## Volume per atom, formation energy and density of crystals of space group P-43m: calculated values

Please find below the volume per atom, formation energy and density of 10 crystals of space group P-43m, which I calculated with PET-OMAD-S in UPET 0.3.1. Unlike the other columns, the mean atomic mass is taken from the formula rather than from the calculations.

| crystal | mean atomic mass (u) | volume per atom (Å³) | formation energy (eV/atom) | density (g/cm³) |
|---|---|---|---|---|
| Hg4TeSe3 | 146 | 30.26 | −0.18 | 8.0 |
| LiAuSb | 109 | 21.63 | −0.20 | 8.3 |
| Cs4SnS4 | 87 | 36.76 | −1.03 | 3.9 |
| HfTi3Se8 | 79 | 21.14 | −0.82 | 6.2 |
| Cs3KNa4Se4 | 70 | 36.90 | −0.94 | 3.2 |
| GaSb3N4 | 61 | 16.52 | 0.64 | 6.2 |
| B4Sb3As | 60 | 16.71 | 0.30 | 6.0 |
| Al4SbAs3 | 57 | 24.38 | −0.33 | 3.9 |
| B4SbAs3 | 49 | 14.63 | 0.12 | 5.5 |
| VCu3S4 | 46 | 18.82 | −0.64 | 4.1 |

In the table, GaSb3N4 has the highest formation energy and Cs4SnS4 the lowest formation energy, with values of 0.64 eV/atom and −1.03 eV/atom respectively. Crystals with a higher formation energy tend, on the whole, to have a smaller volume per atom. This does not hold for Hg4TeSe3 and HfTi3Se8. The formation energy of Hg4TeSe3 is higher, at −0.18 eV/atom against −0.82 eV/atom, but its volume per atom is larger, at 30.26 Å³ against 21.14 Å³. The 5 crystals that contain antimony have a mean formation energy of 0.11 eV/atom, the others one of −0.72 eV/atom.